## Calculated density and volume per atom of crystals of space group R3m that contain selenium

Using Quantum ESPRESSO 7.5 with PBE+D3(BJ), we computed the density and volume per atom of 17 crystals of space group R3m that contain selenium, and the table reports the results. The mean atomic mass is given for reference and follows from the formula, not from the calculations.

```
crystal,density (g/cm³),volume per atom (Å³),mean atomic mass (u)
In2TeSe,5.66,31.977,109.1
CdHgTeSe,6.77,31.855,129.9
GaTlTeSe,6.69,29.818,120.2
AlGaTl2Te2Se2,6.41,29.749,114.8
BiSb3Te3Se3,6.79,29.187,119.4
InSbTe2Se,6.55,28.918,114.2
Bi3SbSe6,7.35,27.605,122.3
SbAsTe2Se,6.43,27.431,106.2
Ga2TeSe,5.33,26.942,86.5
GaBiTeSe2,7.07,26.516,112.8
GaSbTeSe2,6.32,25.055,95.4
GaAuTeSe,7.89,24.915,118.3
GaAsTeSe2,6.08,23.481,86.0
Al2SeS,2.99,22.898,41.2
GaAgSeO,6.71,16.875,68.1
Al3GaAg4Se4O4,5.95,16.777,60.1
AlAgSeO,5.72,16.688,57.5
```

The volume per atom and the mean atomic mass broadly rise together: a larger volume per atom usually goes with a higher mean atomic mass. An example that departs from the trend is In2TeSe. Its volume per atom of 31.977 Å³ lies above the 27.605 Å³ of Bi3SbSe6, yet its mean atomic mass is lower: 109.1 u against 122.3 u.